Listed below are 7 crystals of space group Cm that contain oxygen with their formation energy, band gap, effective electron mass and volume per atom, all calculated with PBEsol in VASP.

| crystal | formation energy (eV/atom) | band gap (eV) | electron mass (mₑ) | volume per atom (Å³) |
|---|---|---|---|---|
| ZrTi3SO7 | -2.88 | 1.810 | 1.650 | 13.00 |
| Cs2NaLiH4O4 | -1.36 | 2.817 | 0.497 | 16.57 |
| La3LuO6 | -3.51 | 3.845 | 1.374 | 15.14 |
| La3Al3N2O6 | -2.65 | 2.403 | 0.460 | 14.90 |
| MgZnGe2O4 | -1.52 | 1.156 | 0.637 | 12.84 |
| Ba3HfTi2O9 | -3.31 | 2.150 | 0.651 | 13.21 |
| MgZn6CdO8 | -1.57 | 0.755 | 0.144 | 12.35 |

Cs2NaLiH4O4 has the largest volume per atom in the table, at 16.57 Å³, and MgZn6CdO8 the smallest, at 12.35 Å³. Across the table, band gap mostly increases along with volume per atom, so a larger volume per atom tends to mean a larger band gap. Consider Cs2NaLiH4O4 and La3LuO6. Although the volume per atom of Cs2NaLiH4O4 is larger (16.57 Å³ against 15.14 Å³), its band gap is smaller: 2.817 eV against 3.845 eV.